Minimum optical phonon frequency and density of states near the Fermi level for crystals that contain carbon

Below are the minimum optical phonon frequency and density of states near the Fermi level of 8 crystals that contain carbon. All values were calculated at the r2SCAN level with VASP 6.6.1.

```
crystal  structure  min. optical phonon at Γ (cm⁻¹)  DOS within 0.2 eV of the Fermi level (states/eV per atom)
HfV3C4       Pm-3m                              171                                                       0.53
Mo2C     CdI2 type                              192                                                       0.47
Si2GeC       P-4m2                              167                                                       0.12
Ta2C     CdI2 type                              123                                                       0.23
TaV3C4       Pm-3m                              190                                                       0.53
Cr2C     CdI2 type                              262                                                       0.72
TiTaC2      P4/mmm                              239                                                       0.28
LaNbC2      P4/mmm                             -502                                                       0.20
```

At the upper end of the density of states near the Fermi level values is Cr2C with 0.72 states/eV per atom. At the lower end is Si2GeC with 0.12 states/eV per atom. On the whole, the minimum optical phonon frequency follows the density of states near the Fermi level: where the density of states near the Fermi level is higher, the minimum optical phonon frequency is usually higher too. This does not hold for HfV3C4 and TiTaC2. Although the density of states near the Fermi level of HfV3C4 is higher (0.53 states/eV per atom compared with 0.28 states/eV per atom), its minimum optical phonon frequency is lower (171 cm⁻¹ compared with 239 cm⁻¹). As is conventional, the table reports imaginary frequencies with a negative sign. A structure showing one or more of them is not stable in the form considered.